We ran PBE calculations in SIESTA for 9 films with (11-20) faces that contain sulfur and report their band gap and surface energy in the following table.

| crystal | crystal structure | film | band gap (eV) | surface energy (J/m²) |
|---|---|---|---|---|
| Sr2SO(11-20) | R-3m | 5.9 Å | 1.54 | 0.895 |
| LiCuS(11-20) | P6_3/mmc | 3.9 Å | 2.60 | 0.571 |
| Mg2SeS(11-20) | P3m1 | 6.2 Å | 3.08 | 0.540 |
| SnPbSeS(11-20) | R3m | 6.4 Å | 0.53 | 0.435 |
| Cd5Se2S3(11-20) | R-3m | 4.0 Å | 1.23 | 0.403 |
| Zn2SeS(11-20) | P3m1 | 5.9 Å | 2.65 | 0.382 |
| Ge4SnTe4S(11-20) | R3m | 6.3 Å | 0.73 | 0.378 |
| ZnHg2SeS2(11-20) | P3m1 | 6.2 Å | 1.51 | 0.287 |
| MgHg4S5(11-20) | R3m | 4.2 Å | 1.88 | 0.259 |

- The highest surface energy belongs to Sr2SO(11-20), at 0.895 J/m². The lowest belongs to MgHg4S5(11-20), at 0.259 J/m².
- We see no clear connection between the band gap and the surface energy among these crystals.
- Sr2SO(11-20) and ZnHg2SeS2(11-20) have nearly the same band gap (1.54 eV and 1.51 eV), but clearly different surface energy: 0.895 J/m² against 0.287 J/m².